**Table of maximum zone-centre phonon frequency without LO shift and volume per atom for crystals of space group P2/c**

This section reports calculated values of the maximum zone-centre phonon frequency without LO shift and volume per atom for 6 crystals of space group P2/c. All calculations were carried out in UPET at the PET-OMat-S level.

| crystal | max. phonon at Γ, no LO shift (cm⁻¹) | volume per atom (Å³) |
|---|---|---|
| TiVSi4 | 446 | 13.5 |
| HfTiSi4 | 388 | 15.2 |
| LaTaO4 | 766 | 14.1 |
| GaSn2Pb2 | 138 | 28.6 |
| PtWO4 | 692 | 12.4 |
| ZrTiO4 | 778 | 13.2 |

The volume per atom ranges from 12.4 Å³ for PtWO4 to 28.6 Å³ for GaSn2Pb2. Ordering the crystals by maximum zone-centre phonon frequency without LO shift shows that the volume per atom mostly runs the other way. Those with a higher maximum zone-centre phonon frequency without LO shift usually have a smaller volume per atom. Against this tendency, LaTaO4 has a higher maximum zone-centre phonon frequency without LO shift than TiVSi4 (766 cm⁻¹ and 446 cm⁻¹) but a larger volume per atom (14.1 Å³ and 13.5 Å³).